The table below lists the surface energy and mean nearest-neighbour distance of 10 films with (001) faces, as calculated with EAM in LAMMPS.

| crystal | crystal structure | film | surface energy (J/m²) | mean nearest-neighbour distance (Å) |
|---|---|---|---|---|
| Al5Ag(001) | P2/m | 20.8 Å | 0.980 | 2.84 |
| AuPd2(001) | Cmcm | 7.9 Å | 1.415 | 2.73 |
| AlCu(001) | C2/m | 13.0 Å | 1.523 | 2.56 |
| WMo2(001) | I4/mmm | 18.8 Å | 2.358 | 2.74 |
| Cu(001) | fcc | 16.3 Å | 1.288 | 2.55 |
| Al4Ni(001) | I4/m | 9.7 Å | 1.222 | 2.60 |
| ZrNi(001) | Cmcm | 6.1 Å | 2.027 | 2.64 |
| FeCoNi(001) | P2/m | 12.3 Å | 1.579 | 2.49 |
| Ni2Cu3(001) | Immm | 12.7 Å | 2.909 | 2.50 |
| ReW2(001) | Fmmm | 13.2 Å | 2.498 | 2.68 |

No clear relation between the mean nearest-neighbour distance and the surface energy was apparent in this table.